The following table collects calculated density and volume per atom for 14 crystals of four elements. We obtain them with PET-OMAD-S in UPET. The mean atomic mass in the table follows from the formula rather than from the calculations.

| crystal | structure | density (g/cm³) | volume per atom (Å³) | mean atomic mass (u) |
|---|---|---|---|---|
| CdSnSeS | R3m | 6.19 | 23.0 | 85.54 |
| Cu2PbAsP | P4mm | 7.21 | 20.3 | 88.04 |
| AlIn2SbAs2 | I-4m2 | 5.18 | 28.2 | 88.04 |
| MgSnTeSe | R3m | 5.58 | 26.0 | 87.40 |
| In2SiGeO7 | Cm | 5.35 | 12.5 | 40.21 |
| LiAgPtSn | F-43m | 10.89 | 16.3 | 107.15 |
| AlGa2InP4 | Amm2 | 3.92 | 21.5 | 50.64 |
| HfSiGeN4 | I2_12_12_1 | 7.21 | 11.0 | 47.89 |
| Zr7HfC2N6 | Pm | 8.02 | 12.0 | 57.82 |
| TiW3C2N2 | P3m1 | 13.37 | 10.1 | 81.43 |
| Nb2BiSbS4 | P-3m1 | 6.45 | 20.8 | 80.60 |
| RbCd2AsS | I-4m2 | 4.42 | 31.3 | 83.45 |
| YAlInP3 | I4mm | 4.54 | 19.7 | 53.94 |
| LiAl3Ag2Te6 | P31m | 5.65 | 26.2 | 89.10 |

The lowest density belongs to AlGa2InP4 (3.92 g/cm³), the highest density to TiW3C2N2 (13.37 g/cm³). In most cases, a crystal with a higher density shows a smaller volume per atom. The tendency does not hold for CdSnSeS and YAlInP3. Although CdSnSeS has a higher density (6.19 g/cm³ against 4.54 g/cm³), its volume per atom is larger than that of YAlInP3 (23.0 Å³ against 19.7 Å³). Heavier atoms explain the higher density of CdSnSeS: their mean mass is 85.54 u, against 53.94 u in YAlInP3. This difference exceeds the effect of its larger volume per atom. Another exception comes from Nb2BiSbS4 and In2SiGeO7. The density of Nb2BiSbS4 is higher (6.45 g/cm³ versus 5.35 g/cm³), yet Nb2BiSbS4 has a larger volume per atom than In2SiGeO7, with 20.8 Å³ compared with 12.5 Å³. Although Nb2BiSbS4 has the larger volume per atom, it is the denser of the two, because its atoms are heavier on average: 80.60 u against 40.21 u for In2SiGeO7. The mean density is 9.53 g/cm³ among the 3 crystals that contain nitrogen, compared with 5.94 g/cm³ among the others.